Calculated density of states near the Fermi level, density and lattice parameter a for crystals of space group Pm-3m that contain boron

This entry records density of states near the Fermi level, density and lattice parameter a of 7 crystals of space group Pm-3m that contain boron. The values were calculated with PBE, using GPAW. The mean atomic mass was derived from the formula alone.

| crystal | DOS within 0.2 eV of the Fermi level (states/eV per atom) | density (g/cm³) | mean atomic mass (u) | a (Å) |
|---|---|---|---|---|
| LaRh3B | 0.7 | 9.624 | 91.69 | 4.29 |
| YRh3B | 0.7 | 9.098 | 81.69 | 4.21 |
| TiTa3B4 | 0.2 | 10.929 | 79.24 | 4.58 |
| ScRh3B | 0.7 | 8.613 | 72.90 | 4.13 |
| ZnNi3B | 0.7 | 7.552 | 50.45 | 3.81 |
| LaB6 | 0.1 | 4.726 | 29.11 | 4.15 |
| YB6 | 0.1 | 3.715 | 21.97 | 4.10 |

In lattice parameter a, the table spanned 3.81 Å (ZnNi3B) to 4.58 Å (TiTa3B4). Where the density was higher, the lattice parameter a was mostly larger too.

ScRh3B and LaB6 did not fit the tendency. ScRh3B had the higher density, 8.613 g/cm³ against 4.726 g/cm³, and still the smaller lattice parameter a, 4.13 Å against 4.15 Å. With one element moving down its group, as in ScRh3B 4.13 Å, YRh3B 4.21 Å, LaRh3B 4.29 Å, the lattice parameter a rose every time.